## Crystals that contain manganese: net spin moment per atom and maximum zone-centre phonon frequency without LO shift

Calculated values of net spin moment per atom and maximum zone-centre phonon frequency without LO shift for 13 crystals that contain manganese follow. Method: PBEsol. Program: GPAW.

| crystal | structure | net moment per atom (μB) | max. phonon at Γ, no LO shift (cm⁻¹) |
|---|---|---|---|
| MnO | rock salt | 2.3 | 357 |
| Mn2AuIr | P4/mmm | 1.7 | 256 |
| MnRu | CsCl type | 1.5 | 232 |
| MnCo2Pb | Heusler | 1.3 | 228 |
| MnCdTe2 | P3m1 | 1.2 | 187 |
| MnCdTeSe | R3m | 1.2 | 190 |
| MnCdS2 | P-3m1 | 1.2 | 260 |
| Mn2CdSi | P4/mmm | 1.1 | 379 |
| MnFe2Si | Heusler | 0.8 | 351 |
| MnNiF4 | Cmmm | 0.5 | 440 |
| BaMnF6 | Fm-3m | 0.4 | 612 |
| Rb2MnF6 | Fm-3m | 0.3 | 603 |
| CsNaMnH6 | F-43m | 0.3 | 1701 |

The highest maximum zone-centre phonon frequency without LO shift belongs to CsNaMnH6, at 1701 cm⁻¹. The lowest maximum zone-centre phonon frequency without LO shift belongs to MnCdTe2, at 187 cm⁻¹. A larger net spin moment per atom mostly goes with a lower maximum zone-centre phonon frequency without LO shift in this table. One case against the trend: for MnO the net spin moment per atom is 2.3 μB and the maximum zone-centre phonon frequency without LO shift is 357 cm⁻¹, for MnCdTe2 the net spin moment per atom is 1.2 μB and the maximum zone-centre phonon frequency without LO shift is 187 cm⁻¹. The larger net spin moment per atom here comes with the higher maximum zone-centre phonon frequency without LO shift.